**Outward shift of the neighbours, maximum shift of a host atom and defect formation energy calculated for point defects in crystals that contain strontium**

Listed below are the outward shift of the neighbours, maximum shift of a host atom and defect formation energy of 9 point defects in crystals that contain strontium. The values were calculated with VASP at the PBEsol level.

| crystal | crystal structure | defect | mean outward shift of neighbours (Å) | max. shift of a host atom (Å) | defect formation energy (eV) |
|---|---|---|---|---|---|
| SrYPb6 | Fm-3m | Sr-on-Pb antisite, cell of 32 atoms | 0.06 | 0.278 | -0.180 |
| Sr4LiMg | I422 | Mg vacancy, cell of 23 atoms | 0.04 | 0.268 | 0.503 |
| SrAg2Ge2 | I4/mmm | Ag vacancy, cell of 24 atoms | -0.08 | 0.086 | 1.022 |
| SrCa3Mg8 | P3m1 | Mg vacancy (site 4 of 4), cell of 35 atoms | -0.01 | 0.069 | 1.051 |
| Sr3GaN3 | P6_3/m | N vacancy, cell of 27 atoms | -0.08 | 0.246 | 1.662 |
| Sr2HfTiO6 | I4/m | Ti-on-Sr antisite, cell of 30 atoms | -0.06 | 0.728 | 3.316 |
| Sr3GaP3 | Cmce | Sr vacancy (7-fold site), cell of 27 atoms | -0.09 | 0.967 | 4.524 |
| Ba2SrTi3O9 | P4mm | O vacancy (site 4 of 6), cell of 29 atoms | 0.27 | 0.271 | 5.185 |
| Sr2NiMoO6 | I4/m | Sr vacancy, cell of 39 atoms | 0.05 | 0.170 | 6.812 |

The maximum shift of a host atom and the defect formation energy of the listed crystals do not appear to be correlated in any clear way. Among the crystals listed, the Sr vacancy in Sr2NiMoO6 exhibits the highest defect formation energy, at 6.812 eV, while the Sr-on-Pb antisite in SrYPb6 exhibits the lowest, at -0.180 eV. When the crystals are divided according to whether they contain oxygen, mean defect formation energies of 5.104 eV (for the 3 that do) and 1.430 eV (for the others) are obtained. The Mg vacancy in Sr4LiMg and the O vacancy in Ba2SrTi3O9 have nearly the same maximum shift of a host atom (0.268 Å and 0.271 Å) but clearly different defect formation energies (0.503 eV and 5.185 eV). Only neutral defects are included, and the pure elements are taken as the reservoir for exchanged atoms.